# Computed net spin moments per atom for crystals of space group P4/mmm that contain palladium

This table collects calculated net spin moments per atom for 8 crystals of space group P4/mmm that contain palladium, obtained with r2SCAN in VASP 6.6.1. Before these calculations, the structures were relaxed with PBEsol. The mean atomic mass is given by the composition and needs no calculation.

```
crystal      mean atomic mass (u)  net moment per atom (μB)
Fe9CoPd2                     64.5                      2.31
FePd6Sb                     102.0                      0.59
Fe2Ni2Pd5Si                  78.9                      0.89
Fe2PdPt                     103.3                      1.74
CoNiPd6                      94.5                      0.61
Mn2CoPd                      68.8                      2.31
Fe6NiPd                      62.5                      2.26
CoPd                         82.7                      1.19
```

With a mean atomic mass of 102.0 u, FePd6Sb is close to Fe2PdPt at 103.3 u. The net spin moment per atom of FePd6Sb, 0.59 μB, differs clearly from the 1.74 μB of Fe2PdPt. Crystals with a higher mean atomic mass tend to have a smaller net spin moment per atom. The tendency does not hold for Fe2PdPt and Fe2Ni2Pd5Si. Although Fe2PdPt has a higher mean atomic mass, 103.3 u against 78.9 u, its net spin moment per atom of 1.74 μB is larger than the 0.89 μB of Fe2Ni2Pd5Si.